### Crystals of two elements and their calculated band gaps

PySCF 2.15.1 calculations at the revPBE level were carried out for 6 crystals of two elements, and the resulting band gaps are tabulated below. The geometries used here had been relaxed with rev-vdW-DF2. The column of mean atomic masses is taken from the formulas and does not stem from the calculations.

| crystal | band gap (eV) | mean atomic mass (u) |
|---|---|---|
| SnS (Pnma) | 0.80 | 75 |
| GeS (Pnma) | 1.09 | 52 |
| MnTe2 (Pa-3) | 0.00 | 103 |
| MnTe2 (P6_3/mmc) | 0.00 | 103 |
| BN (Fmm2) | 3.53 | 12 |
| WTe2 (P6_3/mmc) | 0.78 | 146 |

Crystals with a larger band gap tend to have a lower mean atomic mass. Against this trend, the mean atomic mass of WTe2 (146 u) is higher than that of MnTe2 (Pa-3) (103 u), even though the band gap of WTe2 (0.78 eV) is larger than that of MnTe2 (Pa-3) (0.00 eV). A mean band gap of 0.26 eV is found for the 3 crystals that contain tellurium, compared with 1.81 eV for the remainder.